Here are the calculated distance to the site's neighbours, maximum gap near the Fermi level and change in volume per atom for 11 point defects in crystals that contain aluminium, obtained with PBEsol in VASP.

```
crystal     crystal structure                                             defect  mean distance to neighbours (Å)  max. gap near the Fermi level (eV)  change in volume (%)
AlN                  wurtzite                         Ga-doped, cell of 36 atoms                             1.94                               3.956                   0.5
ScAl2GaN4               P-42m                         Ge-doped, cell of 32 atoms                             1.90                               2.716                   0.7
AlCuO2                   R-3m                         Li-doped, cell of 28 atoms                             1.85                               2.096                   0.1
AlP                  wurtzite                                           5.56% Sn                             2.55                               1.421                   1.3
YScAl2N4                   C2                         Mg-doped, cell of 32 atoms                             2.21                               1.138                  -0.8
Al2SbAs                Pmn2_1                          P-doped, cell of 32 atoms                             2.41                               0.691                  -0.7
GaAlAs2                    Cm  6.25% Se, −0.8% biaxial strain in the (100) plane                             2.54                               0.677                   0.2
Al3Sb2P                  Imm2                                           6.67% Si                             2.51                               0.456                  -0.4
Al3Sb2As                 P3m1                         Se-doped, cell of 36 atoms                             2.56                               0.437                  -0.9
Al2InSb2As               P3m1                         Si-doped, cell of 24 atoms                             2.46                               0.246                  -2.1
Al2GaInSb4                 Cm                                             25% Te                             2.82                               0.209                   3.0
```

The distance to the site's neighbours ranges from 1.85 Å for Li-doped AlCuO2 to 2.82 Å for Al2GaInSb4 with 25% Te. As a tendency, a larger maximum gap near the Fermi level goes with a smaller distance to the site's neighbours. An exception is AlP with 5.56% Sn: its maximum gap near the Fermi level is larger than that of Si-doped Al2InSb2As (1.421 eV against 0.246 eV), yet its distance to the site's neighbours is larger (2.55 Å against 2.46 Å). A further exception is Ga-doped AlN compared with Li-doped AlCuO2. Ga-doped AlN has the larger maximum gap near the Fermi level (3.956 eV versus 2.096 eV), while its distance to the site's neighbours of 1.94 Å is larger than that of Li-doped AlCuO2, which is 1.85 Å.